Crystals of space group Pca2_1 that contain nitrogen: calculated volume per atom, lattice parameter c and lattice parameter b

The table lists the volume per atom, lattice parameter c and lattice parameter b of 6 crystals of space group Pca2_1 that contain nitrogen, which we calculate with r2SCAN in VASP 6.6.1.

\begin{tabular}{lrrr}
\hline
crystal & volume per atom (Å³) & c (Å) & b (Å) \\
\hline
AlBN2 & 7.853 & 4.4438 & 5.8789 \\
BeSiN2 & 8.573 & 4.6779 & 5.8848 \\
ScAlN2 & 11.899 & 4.7649 & 7.0012 \\
GaAlN2 & 10.902 & 5.0907 & 6.2908 \\
InAlN2 & 12.670 & 5.2716 & 6.7579 \\
ZnSnN2 & 13.654 & 5.4958 & 6.7997 \\
\hline
\end{tabular}

Crystals with a larger volume per atom mostly have a larger lattice parameter c as well. The tendency does not hold for ScAlN2 and GaAlN2. Although ScAlN2 has the larger volume per atom of the two, 11.899 Å³ against 10.902 Å³, its lattice parameter c of 4.7649 Å is smaller than the 5.0907 Å of GaAlN2. AlBN2 gives the smallest lattice parameter c we find in this table, 4.4438 Å, while ZnSnN2 gives the largest lattice parameter c, 5.4958 Å.